With GPAW 26.7.0, the minimum direct gaps were computed at the revPBE level for 13 crystals that contain selenium, which are collected in the following table. The crystal structures used here had been relaxed beforehand with PBEsol. No calculation is required for the mean atomic mass, which is fixed by the formula.

| crystal | structure | mean atomic mass (u) | minimum direct gap (eV) |
|---|---|---|---|
| Pb2SeSO6 | Pm | 62.14 | 3.02 |
| Y3AgTeSeS3 | P-6 | 75.26 | 1.95 |
| NaHfCu3Se4 | P-43m | 78.67 | 1.67 |
| NaY3TeSeS3 | P-6 | 65.83 | 1.62 |
| RbHfCu3Se4 | P-43m | 85.61 | 1.47 |
| KY3TeSeS3 | P-6 | 67.62 | 1.31 |
| Mg2Cd4Te5Se | Pmm2 | 101.27 | 1.25 |
| CsRb3Se6 | Cm | 86.31 | 0.96 |
| Zn2Cd4Te5Se | Pmm2 | 108.11 | 0.88 |
| PdPtSe4 | P2_1/c | 102.90 | 0.52 |
| Zn3TeSeS | P3m1 | 72.46 | 0.46 |
| Cd2TeSe | P3m1 | 107.85 | 0.38 |
| Pb3SeS2 | P-3m1 | 127.45 | 0.36 |

The largest minimum direct gap in the table is found for Pb2SeSO6 (3.02 eV), the smallest for Pb3SeS2 (0.36 eV). Crystals with a larger minimum direct gap tend to have a lower mean atomic mass. An exception to this tendency is Mg2Cd4Te5Se: its minimum direct gap is larger than that of Zn3TeSeS (1.25 eV against 0.46 eV), yet its mean atomic mass is higher (101.27 u against 72.46 u).